For 12 crystals that contain chlorine, we calculated the band gap and mean nearest-neighbour distance with SCAN, using GPAW. The results are collected in the table below. We include the mean atomic mass for reference. It is obtained from the formula, not computed.

```
crystal            structure  mean atomic mass (u)  band gap (eV)  mean nearest-neighbour distance (Å)
Li4BN2Cl              P4/mmm                    13           2.52                               1.8805
LiCl               rock salt                    21           7.27                               2.5557
LiCl               NiAs type                    21           5.79                               2.6135
CaCdAsCl               P-6m2                    66           0.25                               2.6898
Cs2AgAsCl6             Fm-3m                    66           1.42                               2.7606
CsScCl3     cubic perovskite                    57           0.00                               2.7764
NaCl               rock salt                    29           5.97                               2.7895
LiCl               CsCl type                    21           5.27                               2.8250
CsScBr2Cl             P4/mmm                    75           0.00                               2.8591
LaCl3                  Fm-3m                    61           3.03                               3.0768
CsCl               rock salt                    84           5.46                               3.4774
Cs2BrCl               P4/mmm                    95           5.37                               3.6279
```

Crystals with a larger mean nearest-neighbour distance mostly show a higher mean atomic mass too, although not every pair need follow this. The trend does not hold for LiCl (CsCl type) and CaCdAsCl. Although the mean nearest-neighbour distance of LiCl (CsCl type) is larger (2.8250 Å versus 2.6898 Å), its mean atomic mass (21 u) is lower than that of CaCdAsCl (66 u). LiCl (CsCl type) and CsScBr2Cl have almost the same mean nearest-neighbour distance (2.8250 Å and 2.8591 Å) but a clearly different mean atomic mass: 21 u against 75 u.